## Results for point defects in crystals that contain antimony: change in volume per atom and distance to the site's neighbours

The table lists the change in volume per atom and distance to the site's neighbours of 11 point defects in crystals that contain antimony, calculated with revTPSS in VASP 6.6.1.

| crystal | crystal structure | defect | change in volume (%) | mean distance to neighbours (Å) |
|---|---|---|---|---|
| Rb3Au3Sb2 | R-3m | Pb-doped, cell of 32 atoms | -0.24 | 3.143 |
| Ag3Sb | Pmm2 | 16.7% Mg | 2.13 | 2.999 |
| Ga3In3Sb4P2 | C222 | Pb-doped, cell of 24 atoms | 1.51 | 2.895 |
| AlGa3InSb5 | R3m | Te-doped, cell of 30 atoms | 0.87 | 2.859 |
| GaInSbAs | P3m1 | Pb-doped, cell of 32 atoms | 1.19 | 2.852 |
| Al5InSb6 | C222 | Hg-doped, cell of 24 atoms | 0.93 | 2.789 |
| InAlSb2 | P3m1 | Ge-doped, −1% biaxial strain in the (0001) plane, cell of 36 atoms | 0.10 | 2.738 |
| CsHgSb | P6_3/mmc | Ge-doped, cell of 24 atoms | -0.99 | 2.630 |
| GaInSb2 | R3m | 25% Zn, −1.5% biaxial strain in the (0001) plane | -1.97 | 2.611 |
| Al2Ga3Sb4As | Imm2 | 25% Se | -3.44 | 2.531 |
| CdSb2O6 | P-31m | As-doped, cell of 27 atoms | -2.19 | 1.873 |

The change in volume per atom is largest for Ag3Sb with 16.7% Mg and smallest for Al2Ga3Sb4As with 25% Se, with values of 2.13 % and -3.44 %. The change in volume per atom and the distance to the site's neighbours tend to rise together: where the change in volume per atom is larger, the distance to the site's neighbours is usually larger. Compare Pb-doped GaInSbAs and Pb-doped Rb3Au3Sb2: the change in volume per atom of Pb-doped GaInSbAs is larger (1.19 % against -0.24 %), while its distance to the site's neighbours of 2.852 Å is smaller than the 3.143 Å of Pb-doped Rb3Au3Sb2.